## Table of net spin moment per atom and Fermi velocity for crystals of two elements

This report covers 11 crystals of two elements. Their net spin moment per atom and Fermi velocity were obtained from RPBE calculations carried out with VASP. We did not relax the structures with the same method. They had been relaxed with PBE before these calculations. The mean atomic mass in the table is not a result of the calculations but follows directly from the formula.

```
crystal	net moment per atom (μB)	mean atomic mass (u)	mean Fermi velocity (×10⁵ m/s)
NiPd (WC type)	0.562	82.6	1.94
CoPd (CsCl type)	1.129	82.7	2.47
NiAg (P4/mmm)	0.166	83.3	2.65
MnFe3 (Cmmm)	1.852	55.6	3.02
Co2Rh (CdI2 type)	1.388	73.6	3.21
MnRu3 (Cmmm)	1.048	89.5	3.25
CoPd (R-3m)	1.079	82.7	3.41
CoCu2 (I4/mmm)	0.541	62.0	3.54
CoAg (WC type)	0.880	83.4	3.62
CoRh (WC type)	1.270	80.9	3.65
CoCu3 (R-3m)	0.398	62.4	4.51
```

Among these crystals, NiAg has the smallest net spin moment per atom, 0.166 μB, while MnFe3 has the largest net spin moment per atom, 1.852 μB. The net spin moment per atom does not follow the mean atomic mass in any clear way across these crystals. With nearly equal mean atomic mass (83.3 u and 83.4 u), NiAg and CoAg still end up with quite different values of the net spin moment per atom, 0.166 μB and 0.880 μB.